Density of states near the Fermi level, degree of spin polarisation near the Fermi level, formation energy and net spin moment per atom computed for crystals of two elements

The table lists the density of states near the Fermi level, degree of spin polarisation near the Fermi level, formation energy and net spin moment per atom of 6 crystals of two elements, calculated with PBEsol in Quantum ESPRESSO.

| crystal | structure | DOS within 0.2 eV of the Fermi level (states/eV per atom) | degree of spin polarisation (%) | formation energy (eV/atom) | net moment per atom (μB) |
|---|---|---|---|---|---|
| MnFe7 | Cmmm | 1.0 | 46.3 | 0.019 | 1.980 |
| FeCo3 | Cu3Au type | 1.0 | 66.4 | 0.022 | 1.854 |
| FeCo3 | C2/c | 0.9 | 65.1 | 0.027 | 1.834 |
| Co2Pd | P-6m2 | 1.0 | 69.5 | 0.100 | 1.278 |
| Co3Cu | P4/mmm | 1.1 | 72.2 | 0.101 | 1.227 |
| MnSi | zinc blende | 0.6 | 14.6 | 0.815 | 1.211 |

The crystal first in net spin moment per atom is last in formation energy, and so on through the whole table. With a net spin moment per atom of 1.227 μB for Co3Cu and 1.211 μB for MnSi, the two are close, yet their formation energies differ: 0.101 eV/atom against 0.815 eV/atom.